### The calculated density, density of states near the Fermi level and lattice parameter a of a set of crystals of space group R3m that contain gold

What follows is a set of 11 crystals of space group R3m that contain gold, with the density, density of states near the Fermi level and lattice parameter a of each worked out by calculation with PBE in GPAW.

```
crystal,density (g/cm³),DOS within 0.2 eV of the Fermi level (states/eV per atom),a (Å)
Ag3Au3Sn2,12.1,0.22,4.82
Li2Cd4AgAu,8.5,0.29,4.73
Li2ZnCd4Au,8.1,0.28,4.69
Au3Pd3Sn2,13.2,0.44,4.64
Li4Mg2GaAu,4.1,0.32,4.60
GaAuTe2,6.8,0.27,4.52
ScAuTe2,6.0,0.42,4.50
FeAuSe2,7.0,1.06,4.11
CoAuSe2,7.9,0.85,3.95
GaAuSeS,8.1,0.41,3.78
In2Au,9.5,0.44,3.69
```

A higher density of states near the Fermi level tends to go with a smaller lattice parameter a in this table. The comparison of Au3Pd3Sn2 with GaAuSeS goes against the trend. With 0.44 states/eV per atom to 0.41 states/eV per atom, Au3Pd3Sn2 has the higher density of states near the Fermi level, but with 4.64 Å to 3.78 Å, its lattice parameter a is the larger of the two. Measured volumes are usually slightly smaller than those from PBE, which means its densities are slightly low.